Using CP2K at the PBE level, we obtain the density of states near the Fermi level and work function for 12 films with (11-20) faces. The table below summarizes them. The crystal structures used here come from an earlier relaxation with LDA.

| crystal | crystal structure | film | DOS within 0.2 eV of the Fermi level (states/eV per atom) | work function (eV) |
|---|---|---|---|---|
| CoPdO2(11-20) | R-3m | 4.2 Å | 0.81 | 4.5 |
| La2NiSi3(11-20) | P-6m2 | 4.0 Å | 0.77 | 3.8 |
| VMoN2(11-20) | P6_3/mmc | 4.2 Å | 0.75 | 3.9 |
| VBC(11-20) | P-6m2 | 6.9 Å | 0.61 | 5.0 |
| WMo2C3(11-20) | P-6m2 | 5.8 Å | 0.55 | 4.2 |
| HfMoCN(11-20) | P3m1 | 7.4 Å | 0.53 | 3.9 |
| TaNbN2(11-20) | P-6m2 | 5.8 Å | 0.52 | 4.2 |
| Hf3TiC4(11-20) | R-3m | 4.8 Å | 0.47 | 3.6 |
| AuSn(11-20) | NiAs type | 8.6 Å | 0.42 | 4.5 |
| TaNbC2(11-20) | R-3m | 6.3 Å | 0.40 | 4.2 |
| ZnCu3(11-20) | R-3m | 6.4 Å | 0.38 | 4.4 |
| Ba3Sr2Si10(11-20) | – | 10 Å, Sr at the surface | 0.33 | 3.7 |

The work function does not follow the density of states near the Fermi level in any evident way here. Among these crystals, CoPdO2(11-20) has the highest density of states near the Fermi level, 0.81 states/eV per atom, and Ba3Sr2Si10(11-20) the lowest, 0.33 states/eV per atom.